Calculated density and mean nearest-neighbour distance are given for 15 crystals that contain vanadium. The calculations were done with PBEsol in VASP 6.6.1.

```
crystal     structure  density (g/cm³)  mean nearest-neighbour distance (Å)
Ta2VW3C6           Cm            13.72                                 2.18
HfTaVN3          P3m1            12.37                                 2.14
Hf2V2WC5         R-3m            11.26                                 2.16
BiVO4          I4_1/a             7.12                                 1.84
VCuTeO         P4/nmm             7.06                                 2.31
NbVC2           Fd-3m             7.04                                 2.13
Zr3V            Fm-3m             6.78                                 2.96
VGeN2            R-3m             6.42                                 2.11
ZrVSnC           P3m1             6.03                                 2.17
VCoNiSi3          R3m             5.43                                 2.31
NbVO4         P-42_1m             5.35                                 1.96
VAlTe4            I-4             5.25                                 2.52
V2AlB2           Cmmm             4.97                                 2.05
Ti3V3Al2C4       P3m1             4.78                                 2.16
NaVO2            R-3m             4.31                                 2.11
```

In this table, no clear relation is seen between density and mean nearest-neighbour distance. The crystals that contain aluminium number 3. A mean density of 5.00 g/cm³ is found for them, against 7.74 g/cm³ for the rest. Of all entries, the density of Ta2VW3C6 is highest (13.72 g/cm³). That of NaVO2 is lowest (4.31 g/cm³).